## Lattice parameter a and effective electron mass calculated for crystals with the rock-salt structure

The table below lists the lattice parameter a and effective electron mass of 12 crystals with the rock-salt structure, all calculated with PBEsol in SIESTA 5.4.2.

| crystal | a (Å) | electron mass (mₑ) |
|---|---|---|
| CsBr | 7.08 | 0.35 |
| BaTe | 6.94 | 0.31 |
| RbBr | 6.78 | 0.36 |
| SrTe | 6.61 | 0.32 |
| KBr | 6.51 | 0.36 |
| NaI | 6.41 | 0.28 |
| LiI | 5.94 | 0.55 |
| CsF | 5.87 | 0.39 |
| KF | 5.31 | 0.55 |
| LiCl | 5.07 | 0.43 |
| NaF | 4.65 | 0.55 |
| LiF | 4.01 | 0.85 |

In most cases, a larger effective electron mass goes together with a smaller lattice parameter a. An exception is CsBr: its effective electron mass (0.35 mₑ) is larger than that of NaI (0.28 mₑ), yet its lattice parameter a, 7.08 Å, is larger than that of NaI (6.41 Å). A mean effective electron mass of 0.61 mₑ is found for the 3 entries that contain lithium, while the remaining entries give 0.39 mₑ.